# Computed basal-plane Drude plasma energy, volume per atom, elastic constant C13 and elastic constant C44 for crystals of space group P4/mmm that contain copper

The basal-plane Drude plasma energy, volume per atom, elastic constant C13 and elastic constant C44 shown here for 9 crystals of space group P4/mmm that contain copper come from PBEsol calculations run in the unnamed code.

```
crystal  basal-plane Drude plasma energy (eV)  volume per atom (Å³)  C13 (GPa)  C44 (GPa)
La2CdCu                                  4.25                  25.7      47.49      28.21
CaCuO2                                   5.31                  11.5      33.93      39.22
Ti2CuRh                                  4.46                  14.2     161.40      59.70
Sc2GaCu                                  4.30                  17.4      76.61      69.18
Cu5Ag                                    8.46                  12.3     144.21      82.59
NiCu2Ag                                  5.78                  12.4     151.59      88.82
AlNiCu2                                  6.86                  11.5     139.41     100.10
NiCu2Pt                                  6.38                  12.1     185.35     103.68
Al2NiCu                                  6.86                  12.2     133.41     117.96
```

The basal-plane Drude plasma energy and the elastic constant C44 mostly move together, so a higher basal-plane Drude plasma energy usually means a higher elastic constant C44. Not every pair fits. The basal-plane Drude plasma energy of Cu5Ag is higher than that of NiCu2Pt (8.46 eV against 6.38 eV), and still the elastic constant C44 of Cu5Ag is lower (82.59 GPa against 103.68 GPa). The 4 crystals that contain nickel have a mean elastic constant C44 of 102.64 GPa, the others one of 55.78 GPa. Among these, Al2NiCu has the highest elastic constant C44 (117.96 GPa) and La2CdCu has the lowest elastic constant C44 (28.21 GPa). La2CdCu and Sc2GaCu have nearly the same basal-plane Drude plasma energy (4.25 eV and 4.30 eV), but clearly different values of elastic constant C44: 28.21 GPa and 69.18 GPa.